Calculated minimum direct gap, electron affinity and ionisation energy of films that contain barium

For 12 films that contain barium, the minimum direct gap, electron affinity and ionisation energy given below were obtained from PBEsol calculations carried out in VASP 6.6.1.

| crystal | crystal structure | film | minimum direct gap (eV) | electron affinity (eV) | ionisation energy (eV) |
|---|---|---|---|---|---|
| BaSrHfTiO6(100) | I-4 | 11.4 Å | 2.893 | 3.260 | 6.1 |
| Ba3GaN3(0001) | P6_3/m | 11.4 Å | 0.733 | 2.256 | 2.9 |
| BaCdAsF(100) | P4/nmm | 6.6 Å | 0.756 | 2.950 | 3.6 |
| BaHfS3(11-20) | P3m1 | 8.9 Å | 1.854 | 2.550 | 4.3 |
| BaPbH6(11-20) | R-3m | 7.2 Å | 0.600 | 4.244 | 4.7 |
| Ba2Cl3F(001) | – | 9 Å, F at the surface | 4.937 | 1.228 | 6.2 |
| BaSrTe2(110) | – | 10 Å, Sr at the surface | 1.833 | 2.799 | 4.4 |
| BaSrH2Cl2(100) | – | 9 Å, Sr at the surface | 3.906 | 1.697 | 5.5 |
| BaLiTeF(100) | P4/nmm | 8.9 Å | 2.030 | 1.895 | 3.9 |
| BaSn2PbS4(010) | – | 12 Å, Pb at the surface | 1.758 | 3.224 | 4.9 |
| BaSrI2F2(010) | P2_1/m | 4.6 Å | 4.541 | 1.872 | 6.3 |
| BaLa2ZrO6(001) | P2_1/c | 9.0 Å | 2.621 | 1.750 | 4.3 |

The highest ionisation energy in the table belongs to BaSrI2F2(010) (6.3 eV), the lowest ionisation energy to Ba3GaN3(0001) (2.9 eV). A higher ionisation energy is, for most entries, accompanied by a larger minimum direct gap.

This does not apply to every pair. BaPbH6(11-20) has a higher ionisation energy than BaLiTeF(100) (4.7 eV and 3.9 eV) and nevertheless a smaller minimum direct gap (0.600 eV and 2.030 eV). The mean ionisation energy is 5.6 eV for the 4 crystals that contain strontium and 4.3 eV for all other crystals in the table.